The table below collects the elastic constant C11 and bulk modulus for 11 crystals of space group P4_2/mnm, computed with PBEsol in the unnamed code.

| crystal | C11 (GPa) | bulk modulus (GPa) |
|---|---|---|
| CdO | 93 | 92 |
| MgO | 122 | 111 |
| ZnO | 154 | 134 |
| MgBi2O6 | 163 | 134 |
| LuPd4P2 | 187 | 168 |
| MgCu4P2 | 196 | 124 |
| MgSb2O6 | 230 | 173 |
| LuPt4P2 | 242 | 198 |
| ZrO2 | 254 | 210 |
| LuCo4P2 | 325 | 224 |
| NbNi4P2 | 351 | 238 |

- Broadly, crystals with a higher elastic constant C11 also have a higher bulk modulus, though not every pair follows this.
- One exception is MgCu4P2 against ZnO: MgCu4P2 has the higher elastic constant C11 (196 GPa against 154 GPa), yet its bulk modulus is lower, 124 GPa against 134 GPa.
- Nothing in the table has a bulk modulus above that of NbNi4P2, 238 GPa, or below that of CdO, 92 GPa.
- The 6 crystals that contain oxygen have a mean bulk modulus of 142 GPa, and the rest a mean of 190 GPa.